Using VASP with PBEsol, band gap and formation energy were calculated for 11 crystals of space group C2/c. The table gives the results. The column for mean atomic mass is taken from the formula of each crystal. Measured band gaps are usually larger than those from PBEsol.

\begin{tabular}{lrrr}
\hline
crystal & band gap (eV) & formation energy (eV/atom) & mean atomic mass (u) \\
\hline
Pd3Ir & 0.000 & 0.07 & 127.9 \\
InAuS3 & 0.415 & -0.25 & 81.6 \\
NaNiSe2 & 0.000 & -0.47 & 59.9 \\
Ta2VC3 & 0.000 & -0.59 & 74.8 \\
TaNb3N4 & 0.000 & -1.35 & 64.5 \\
LaNbS4 & 0.315 & -1.41 & 60.0 \\
Na2SnO3 & 2.668 & -1.81 & 35.4 \\
Ga2GeO5 & 2.581 & -1.86 & 36.5 \\
AlHgW2O8 & 0.000 & -2.03 & 60.3 \\
TaAsO5 & 3.458 & -2.08 & 48.0 \\
NaAlSi2O6 & 5.330 & -2.86 & 20.2 \\
\hline
\end{tabular}

Broadly, where the mean atomic mass is higher, the formation energy is higher too. TaNb3N4 and NaNiSe2 go against this: TaNb3N4 has the higher mean atomic mass (64.5 u against 59.9 u), yet its formation energy is lower, -1.35 eV/atom against -0.47 eV/atom.

At 0.07 eV/atom, the formation energy of Pd3Ir is the highest in the set, while NaAlSi2O6 sits at the bottom with -2.86 eV/atom. NaNiSe2 and AlHgW2O8 have nearly the same mean atomic mass (59.9 u and 60.3 u) but clearly different formation energies: -0.47 eV/atom and -2.03 eV/atom.